## Formation energy, Young's modulus, bulk modulus and density for a set of crystals that contain antimony

We report here the formation energy, Young's modulus, bulk modulus and density of 20 crystals that contain antimony. Each value comes from a PET-MAD-S 1.6 calculation run in UPET 0.3.1.

| crystal | structure | formation energy (eV/atom) | Young's modulus (GPa) | bulk modulus (GPa) | density (g/cm³) |
|---|---|---|---|---|---|
| Ag2AuSb | P-3m1 | 0.160 | 26.6 | 84.8 | 11.095 |
| Au4Pb2SbAsP2 | Cm | -0.026 | 48.0 | 61.2 | 9.902 |
| NaPdPtSb | P3m1 | -0.206 | 44.5 | 79.5 | 8.998 |
| GaIn3Sb4 | R3m | -0.224 | 58.8 | 44.1 | 5.584 |
| In4Sb3P | P-4m2 | -0.236 | 58.9 | 47.5 | 5.475 |
| InBSbP | Pmm2 | 0.125 | 43.1 | 67.2 | 5.434 |
| AlGa5Sb6 | Cm | -0.238 | 69.8 | 49.1 | 5.275 |
| Cs4Ag2BiSb | Amm2 | -0.471 | 15.8 | 14.8 | 5.215 |
| Al2GaIn3Sb3As3 | Cm | -0.274 | 65.7 | 51.4 | 5.109 |
| NaSbTeSe | R3m | -0.630 | 43.6 | 31.5 | 5.039 |
| Ga2In3SbAsP3 | Pm | -0.326 | 79.2 | 60.3 | 4.995 |
| Al2In2SbAs3 | Pmm2 | -0.400 | 74.7 | 58.0 | 4.834 |
| AlGaSbAs | R3m | -0.376 | 85.3 | 59.1 | 4.713 |
| Zn3Al3Sb2AsSe3 | Cm | -0.594 | 76.0 | 54.1 | 4.592 |
| AlIn2SbP2 | Imm2 | -0.339 | 74.0 | 59.6 | 4.559 |
| Al5Ga3Sb4As4 | Pm | -0.354 | 83.5 | 58.0 | 4.506 |
| Al6InSb5As2 | Imm2 | -0.319 | 73.2 | 53.7 | 4.338 |
| Al3Ga3SbAs3P2 | Cm | -0.479 | 101.7 | 67.8 | 4.208 |
| Al3InSb2P2 | Cm | -0.382 | 81.6 | 60.2 | 4.007 |
| Zn3Sb2S2Cl8 | C2/m | -0.982 | 35.0 | 24.9 | 3.596 |

The formation energy and the density tend to rise together: a higher formation energy usually comes with a higher density. An exception is found in Al6InSb5As2 and Cs4Ag2BiSb. The formation energy is -0.319 eV/atom for Al6InSb5As2 and -0.471 eV/atom for Cs4Ag2BiSb, so Al6InSb5As2 has the higher formation energy, while its density, 4.338 g/cm³, is lower than that of Cs4Ag2BiSb, 5.215 g/cm³. The same kind of deviation is seen between Al5Ga3Sb4As4 and NaSbTeSe. The formation energy of Al5Ga3Sb4As4 is higher than that of NaSbTeSe (-0.354 eV/atom and -0.630 eV/atom), and yet the density of Al5Ga3Sb4As4 is lower, at 4.506 g/cm³ against 5.039 g/cm³. Among the entries, 10 contain aluminium. Their mean density is 4.614 g/cm³, compared with 6.533 g/cm³ for the rest. The highest density in the table belongs to Ag2AuSb, at 11.095 g/cm³, and the lowest to Zn3Sb2S2Cl8, at 3.596 g/cm³.

These calculations say nothing about whether all of the crystals can be made, and some of them have so far been described only on paper.